Work function and net spin moment per atom in films that contain manganese

The table lists work function and net spin moment per atom for 7 films that contain manganese. All values were calculated with PBE in CP2K. Geometries were taken from LDA relaxations done before these calculations.

<table>
<tr><th>crystal</th><th>crystal structure</th><th>film</th><th>work function (eV)</th><th>net moment per atom (μB)</th></tr>
<tr><td>MnZn3Sn2S6(110)</td><td>–</td><td>7 Å, Sn at the surface</td><td>3.76</td><td>0.38</td></tr>
<tr><td>MnZnS2(110)</td><td>–</td><td>7 Å, Mn at the surface</td><td>4.22</td><td>1.15</td></tr>
<tr><td>MnZn2Ni(110)</td><td>P4/mmm</td><td>7.4 Å</td><td>4.40</td><td>0.76</td></tr>
<tr><td>V2Mn2O7(010)</td><td>C2/m</td><td>12.8 Å</td><td>4.51</td><td>0.91</td></tr>
<tr><td>MnCrGe2(110)</td><td>Heusler</td><td>8.2 Å</td><td>4.59</td><td>0.91</td></tr>
<tr><td>MnAl2Ni(110)</td><td>P4/mmm</td><td>3.9 Å</td><td>4.64</td><td>0.66</td></tr>
<tr><td>MnPt3(111)</td><td>Cu3Au type</td><td>6.7 Å</td><td>5.17</td><td>1.14</td></tr>
</table>

Here the work function varies without a clear connection to the net spin moment per atom. The net spin moment per atom ranges from 0.38 μB for MnZn3Sn2S6(110) to 1.15 μB for MnZnS2(110).